# Minimum optical phonon frequency and formation energy of crystals that contain oxygen

This table covers 15 crystals that contain oxygen. It gives their minimum optical phonon frequency and formation energy, calculated with MACE-MPA-0. The program was MACE.

| crystal | min. optical phonon at Γ (cm⁻¹) | formation energy (eV/atom) |
|---|---|---|
| BaSrO2 (P4/mmm) | 38.7 | −2.68 |
| IrRuO4 (P2_1/c) | 151.6 | −0.96 |
| Zr2SnPbO6 (Pmm2) | −79.6 | −2.57 |
| Ti2NbPbO6 (P4/mmm) | −232.3 | −2.20 |
| Li16Ta2P8O (R-3) | 72.5 | −0.83 |
| CaZnO2 (I4_1/amd) | −125.7 | −2.24 |
| MgSi2GeO7 (C2) | −92.2 | −2.60 |
| ScNbPb2O6 (Amm2) | 42.5 | −2.41 |
| CaSc2ZrO6 (P2_1/c) | −88.5 | −3.35 |
| Na4PtO4 (I4/m) | 115.4 | −1.30 |
| HfSiN2O (P2_1) | 96.5 | −1.87 |
| RbYSO (Pmm2) | 48.4 | −2.12 |
| Y3AlSi6N8O6 (Cm) | −120.4 | −2.02 |
| LiLaTi2O6 (I-42m) | −188.6 | −3.16 |
| Ge3PbO8 (Cmmm) | 91.8 | −1.51 |

Of all entries, IrRuO4 has the highest minimum optical phonon frequency: 151.6 cm⁻¹. At the other end is Ti2NbPbO6, with −232.3 cm⁻¹. The minimum optical phonon frequency and the formation energy tend to rise together. A higher minimum optical phonon frequency usually comes with a higher formation energy. An exception: BaSrO2 has a higher minimum optical phonon frequency than Ti2NbPbO6 (38.7 cm⁻¹ against −232.3 cm⁻¹). Its formation energy is lower all the same (−2.68 eV/atom against −2.20 eV/atom). The table marks imaginary frequencies with a negative sign. One such frequency is enough: the structure is not stable in this form.